Entries: 6 crystals that contain iron. Columns: volume per atom, maximum atomic spin moment and formation energy, as calculated with PBE+U in VASP 6.6.1.

```
crystal             volume per atom (Å³)  max. spin moment of an atom (μB)  formation energy (eV/atom)
Fe5AgF12 (Cmmm)                     13.3                               4.1                      -2.421
BaFe2C2O7 (Cmcm)                    14.4                               3.7                      -1.925
Ca2FeMoO6 (P2_1/c)                  12.1                               3.7                      -2.601
EuFe12Co (Fm-3c)                    13.7                               6.7                       0.104
RbTi3FeO8 (Cm)                      12.2                               4.3                      -2.999
Mg2V2FeO8 (Cmce)                    11.7                               3.7                      -2.529
```

- The formation energy ranges from -2.999 eV/atom for RbTi3FeO8 to 0.104 eV/atom for EuFe12Co.
- Crystals with a higher formation energy mostly have a larger volume per atom.
- Mg2V2FeO8 and RbTi3FeO8 run against this: Mg2V2FeO8 has the higher formation energy (-2.529 eV/atom against -2.999 eV/atom), yet its volume per atom is smaller, 11.7 Å³ against 12.2 Å³.